Values of band gap and effective hole mass are given for 12 crystals that contain zinc. All were obtained from PBEsol calculations performed with SIESTA 5.4.2.

| crystal | band gap (eV) | hole mass (mₑ) |
|---|---|---|
| Mg2ZnHg3O6 (C2/m) | 1.42 | 1.67 |
| Li4Zn4AsP3 (P-43m) | 0.96 | 0.20 |
| ZnCd3Se2S2 (R3m) | 0.71 | 0.25 |
| KZnP (P-6m2) | 1.00 | 0.25 |
| MgZn2Hg2S5 (Imm2) | 1.15 | 0.32 |
| ZnCd3Se4 (P3m1) | 0.76 | 0.21 |
| Zn2TeSe (Pmc2_1) | 1.13 | 0.24 |
| ZnCdSiO4 (Pmc2_1) | 1.62 | 1.39 |
| ZnCdC2O6 (R-3) | 3.36 | 1.70 |
| TiZnO3 (R-3) | 3.14 | 1.41 |
| CaZn2As2 (P-3m1) | 0.54 | 0.14 |
| MgZnSiO4 (Imma) | 3.13 | 1.13 |

The largest and smallest values of the effective hole mass are those of ZnCdC2O6 (1.70 mₑ) and CaZn2As2 (0.14 mₑ). In general, the band gap is larger where the effective hole mass is larger. Contrary to this tendency, the band gap of Mg2ZnHg3O6 (1.42 eV) is smaller than that of MgZnSiO4 (3.13 eV), even though the effective hole mass of Mg2ZnHg3O6 (1.67 mₑ) is larger than that of MgZnSiO4 (1.13 mₑ).